Substitution energy and change in volume per atom for a set of bismuth-doped crystals that contain sulfur

This table holds the substitution energy and change in volume per atom of 14 bismuth-doped crystals that contain sulfur. All values were computed in GPAW 26.7.0 at the PBE+D3(BJ) level.

| crystal | crystal structure | defect | substitution energy (eV) | change in volume (%) |
|---|---|---|---|---|
| NbS2 | P6_3/mmc | Bi-doped, cell of 24 atoms | 4.576 | 4.77 |
| ZrSnSeS3 | P3m1 | Bi-doped, cell of 24 atoms | 1.221 | 1.43 |
| TiSn2S6 | C2/m | Bi-doped, cell of 27 atoms | 1.082 | 0.04 |
| WS2 | P6_3/mmc | Bi-doped, cell of 24 atoms | 3.025 | 3.89 |
| ZrHfS4 | P2/m | Bi-doped, cell of 24 atoms | 4.822 | 1.31 |
| Mo2SeS3 | P-3m1 | Bi-doped, cell of 36 atoms | 1.997 | 1.06 |
| TiSnSeS3 | P3m1 | Bi-doped, cell of 24 atoms | 1.332 | 1.57 |
| NbTeS | P-6m2 | Bi-doped, cell of 24 atoms | 2.520 | 4.47 |
| TiS2 | CdI2 type | Bi-doped, cell of 27 atoms | 4.450 | 4.49 |
| MoS2 | P6_3/mmc | Bi-doped, +3.6% biaxial strain in the (0001) plane, cell of 24 atoms | 2.321 | 2.18 |
| WMoSe2S2 | P-6m2 | Bi-doped, cell of 24 atoms | 5.263 | 5.18 |
| TiSnSe2S2 | P3m1 | Bi-doped, cell of 24 atoms | 1.371 | 1.37 |
| NbWSe2S2 | P-6m2 | Bi-doped, cell of 24 atoms | 4.311 | 5.61 |
| Hf2Se3S | P3m1 | Bi-doped, cell of 24 atoms | 3.359 | 2.21 |

No crystal here has a substitution energy above that of Bi-doped WMoSe2S2, which is 5.263 eV, and none has one below that of Bi-doped TiSn2S6, which is 1.082 eV. On the whole, the substitution energy rises with the change in volume per atom: where the change in volume per atom is larger, the substitution energy tends to be higher too.

Bi-doped NbTeS and Bi-doped ZrHfS4 go the other way. Although the change in volume per atom of Bi-doped NbTeS is larger (4.47 % versus 1.31 %), its substitution energy of 2.520 eV is lower than the 4.822 eV found for Bi-doped ZrHfS4. Taking only the 4 crystals that contain tin, the mean substitution energy comes to 1.252 eV, against 3.664 eV for the remaining ones. The energies listed are for neutral defects, where atoms are exchanged with the pure elements.